**Maximum zone-centre phonon frequency without LO shift, volume per atom, density and minimum optical phonon frequency of crystals of space group Pmmn**

Below, 6 crystals of space group Pmmn with their maximum zone-centre phonon frequency without LO shift, volume per atom, density and minimum optical phonon frequency, each value calculated at the PBE level in VASP.

\begin{tabular}{lrrrr}
\hline
crystal & max. phonon at Γ, no LO shift (cm⁻¹) & volume per atom (Å³) & density (g/cm³) & min. optical phonon at Γ (cm⁻¹) \\
\hline
CuAg2Sn & 157.74 & 17.903 & 9.23 & 49.67 \\
Ta2O5 & 973.35 & 14.169 & 7.40 & 24.55 \\
ScInN2 & 550.32 & 12.295 & 6.34 & 106.71 \\
NiSi & 399.66 & 11.708 & 6.15 & 174.02 \\
ScBO3 & 1415.97 & 10.752 & 3.20 & 149.31 \\
ScGaN2 & 613.03 & 10.688 & 5.54 & -60.74 \\
\hline
\end{tabular}

There is a positive tendency between volume per atom and density. Where the volume per atom is larger, the density is mostly higher too. ScBO3 goes against this: its volume per atom is larger than that of ScGaN2 (10.752 Å³ against 10.688 Å³), yet its density is lower (3.20 g/cm³ against 5.54 g/cm³). The density follows from two numbers: the mean atomic mass and the volume per atom. Their ratio, in u per Å³, times 1.6605 gives g/cm³. The volume per atom of CuAg2Sn is the largest in the set (17.903 Å³), and that of ScGaN2 is the smallest (10.688 Å³). 3 of the crystals contain scandium. Their mean volume per atom is 11.245 Å³, compared with 14.593 Å³ for the rest. Read the minus signs in the phonon frequencies as imaginary frequencies. Where they appear, the structure is not stable in the form used for the calculation.